For 16 aluminium vacancies, the outward shift of the neighbours and defect formation energy given below were computed with VASP at the r2SCAN level.

| crystal | crystal structure | defect | mean outward shift of neighbours (Å) | defect formation energy (eV) |
|---|---|---|---|---|
| AlGaInAs3 | Imm2 | Al vacancy, cell of 29 atoms | −0.18 | 4.378 |
| GaAlAs2 | P3m1 | Al vacancy (site 3 of 3), cell of 35 atoms | −0.18 | 4.437 |
| AlInAs2 | Pmn2_1 | Al vacancy, cell of 31 atoms | −0.09 | 4.411 |
| AlFe2Mo | I4/mmm | Al vacancy, cell of 31 atoms | −0.08 | 3.301 |
| TaNbAl12Mo2 | Pmmm | Al vacancy (site 3 of 6), cell of 31 atoms | −0.05 | 1.198 |
| Ti2TaNbAl12 | Pmmm | Al vacancy (site 6 of 6), cell of 31 atoms | −0.04 | 2.990 |
| MgAl2 | Cmmm | Al vacancy (site 3 of 3), cell of 35 atoms | −0.03 | 0.862 |
| Al2Pd3 | I4/mmm | Al vacancy, cell of 24 atoms | −0.03 | 2.324 |
| NbAl6W | C2/m | Al vacancy (next to 8 Al, 2 Nb and 2 W), cell of 23 atoms | −0.03 | 0.746 |
| Al4Ni3Pt | P4/mmm | Al vacancy (13-fold site), cell of 31 atoms | −0.02 | 1.911 |
| TiAl4Cu | Cmmm | Al vacancy (site 3 of 5), cell of 23 atoms | −0.02 | 0.665 |
| AlGa3AsP3 | P3m1 | Al vacancy, cell of 31 atoms | −0.01 | 4.984 |
| K2NaAlF6 | Fm-3m | Al vacancy, cell of 39 atoms | 0.01 | 17.909 |
| TiAl | WC type | Al vacancy, cell of 35 atoms | 0.02 | 2.082 |
| Al4Ga2As3P3 | Pm | Al vacancy (site 1 of 4), cell of 23 atoms | 0.04 | 4.743 |
| Sc3Al2InN6 | C2 | Al vacancy (site 2 of 2), cell of 35 atoms | 0.17 | 8.141 |

The highest defect formation energy in the table, 17.909 eV, belongs to the Al vacancy in K2NaAlF6, and the lowest, 0.665 eV, to the Al vacancy in TiAl4Cu. The outward shift of the neighbours and the defect formation energy do not appear to be correlated in any systematic way for these crystals. All defects are neutral, and their energies refer to the exchange of atoms with the pure elements.